## Table of maximum gap near the Fermi level, maximum shift of a host atom and outward shift of the neighbours: oxygen vacancies in crystals that contain oxygen

For 10 oxygen vacancies in crystals that contain oxygen, the maximum gap near the Fermi level, maximum shift of a host atom and outward shift of the neighbours were calculated with PBEsol using Quantum ESPRESSO, and the table gives the results.

```
crystal	crystal structure	defect	max. gap near the Fermi level (eV)	max. shift of a host atom (Å)	mean outward shift of neighbours (Å)
La2O3	P-3m1	O vacancy (4-fold site), cell of 29 atoms	3.1	0.12	0.1
LaAs3O9	C222_1	O vacancy (site 1 of 5), cell of 25 atoms	2.2	0.59	-0.3
La2SO2	P-3m1	O vacancy, cell of 29 atoms	2.4	0.10	0.1
HfO2	P4_2/nmc	O vacancy, cell of 23 atoms	2.8	0.07	-0.1
Ta2O5	Pbam	O vacancy (site 3 of 3), cell of 27 atoms	2.3	0.48	-0.2
La5YO9	P3m1	O vacancy (site 2 of 9), cell of 44 atoms	2.9	0.12	0.1
As2O5	Fdd2	O vacancy (site 1 of 3), cell of 27 atoms	2.4	0.19	-0.1
CaMgO2	R-3m	O vacancy, cell of 27 atoms	2.3	0.04	0.0
LaNbO4	C2/c	O vacancy (4-fold site), cell of 23 atoms	2.6	0.13	0.0
MgZn2O3	P3m1	O vacancy (site 3 of 6), cell of 35 atoms	1.1	0.19	-0.1
```

The outward shift of the neighbours and the maximum gap near the Fermi level mostly rise together across the table. Compare the O vacancy in La2SO2 with the O vacancy in HfO2: the outward shift of the neighbours is 0.1 Å against −0.1 Å, while the maximum gap near the Fermi level is 2.4 eV against 2.8 eV, so the O vacancy in La2SO2 has the smaller maximum gap near the Fermi level despite the larger outward shift of the neighbours. The O vacancy in La2O3 has the largest maximum gap near the Fermi level, 3.1 eV, while the O vacancy in MgZn2O3 has the smallest, 1.1 eV.